Mean nearest-neighbour distances for a set of crystals of three elements

The entries in the table are the mean nearest-neighbour distances of 6 crystals of three elements, computed with SevenNet-0 in SevenNet 0.13.0. The mean atomic mass in the table is not a result of the calculations but follows directly from the chemical formula.

| crystal | structure | mean nearest-neighbour distance (Å) | mean atomic mass (u) |
|---|---|---|---|
| HgCdTe2 | Pmc2_1 | 2.875 | 142 |
| InCuSe2 | I-42d | 2.498 | 84 |
| TiCrN2 | P4/mmm | 2.102 | 32 |
| La2WO6 | P2_12_12_1 | 2.054 | 62 |
| ZnSnO2 | Pm | 2.022 | 54 |
| BaGe2O5 | P-1 | 1.921 | 45 |

On the whole, the mean nearest-neighbour distance is larger where the mean atomic mass is higher. The trend does not hold for ZnSnO2 and TiCrN2. With 54 u, ZnSnO2 has the higher mean atomic mass (against 32 u for TiCrN2), but its mean nearest-neighbour distance is smaller: 2.022 Å against 2.102 Å. Of the crystals listed, HgCdTe2 has the largest mean nearest-neighbour distance, 2.875 Å, and BaGe2O5 the smallest, 1.921 Å.